# Elemental crystals: Fermi velocity and density of states near the Fermi level

This section reports calculated values of the Fermi velocity and density of states near the Fermi level for 12 elemental crystals. All calculations were carried out in Elk 10.4.9 at the LDA level. The underlying structures are those obtained from an earlier relaxation with PBEsol.

```
crystal      mean Fermi velocity (×10⁵ m/s)  DOS within 0.2 eV of the Fermi level (states/eV per atom)
K (bcc)                                 8.3                                                      0.741
Lu (hcp)                                3.0                                                      1.649
In (Pm-3m)                             13.6                                                      0.533
V (bcc)                                 4.1                                                      1.760
Al (hcp)                               15.2                                                      0.410
Co (bcc)                                3.0                                                      1.566
Te (Pmma)                              11.4                                                      0.543
Ag (R-3m)                              13.2                                                      0.274
Y (hcp)                                 2.6                                                      1.960
Ti (P6/mmm)                             2.3                                                      0.990
Pt (fcc)                                4.3                                                      1.783
Cu (bcc)                               10.9                                                      0.306
```

The crystals Y and Ag mark the two ends of the range in density of states near the Fermi level, with 1.960 states/eV per atom and 0.274 states/eV per atom, respectively. In general, the density of states near the Fermi level is lower where the Fermi velocity is higher. Against this tendency, Pt has a higher Fermi velocity than Ti (4.3 ×10⁵ m/s and 2.3 ×10⁵ m/s) but a higher density of states near the Fermi level (1.783 states/eV per atom and 0.990 states/eV per atom). The comparison between In and Cu yields an additional exception, since In combines the higher Fermi velocity (13.6 ×10⁵ m/s versus 10.9 ×10⁵ m/s) with a density of states near the Fermi level that is higher than that of Cu (0.533 states/eV per atom versus 0.306 states/eV per atom).